# Calculated density and volume per atom of crystals of space group Pm-3m that contain sulfur

Listed here are 20 crystals of space group Pm-3m that contain sulfur together with their density and volume per atom, which were computed with PBEsol using SIESTA.

```
crystal  density (g/cm³)  volume per atom (Å³)
Li8TeS3            2.243                  17.2
Li8Te3S            3.119                  20.9
S                  3.190                  16.7
Mg4Se3S            3.808                  20.0
Y3ScS4             4.652                  19.6
ScZr3S4            5.388                  17.2
Sn4SeS3            5.431                  24.8
Y3PbS4             5.728                  21.8
Cd3SnS4            5.839                  20.8
Sn4Se3S            5.906                  26.1
La4SeS3            5.943                  25.5
La4Se3S            6.335                  27.0
Cd3PbS4            6.525                  21.4
YPb3S4             6.981                  24.9
ZnPb3S4            7.040                  24.0
Pb4TeS3            7.717                  28.3
Pb4SeS3            7.730                  27.0
Pb4Te3S            8.015                  32.2
Pb4Se3S            8.031                  28.4
Pt4Se3S           12.508                  17.4
```

Of all the crystals in the table, Pt4Se3S shows the highest density (12.508 g/cm³) and Li8TeS3 the lowest (2.243 g/cm³). The density and the volume per atom tend to rise together: where the density is higher, the volume per atom is mostly larger too.

Pt4Se3S and Sn4Se3S go against this: Pt4Se3S has the higher density of the two (12.508 g/cm³ against 5.906 g/cm³), yet its volume per atom is smaller (17.4 Å³ against 26.1 Å³). Density is the mean atomic mass divided by the volume per atom. With the mass in u and the volume in Å³, multiplying the quotient by 1.6605 gives the density in g/cm³. Similar densities, 5.388 g/cm³ for ScZr3S4 and 5.431 g/cm³ for Sn4SeS3, go here with distinctly different volumes per atom, 17.2 Å³ and 24.8 Å³.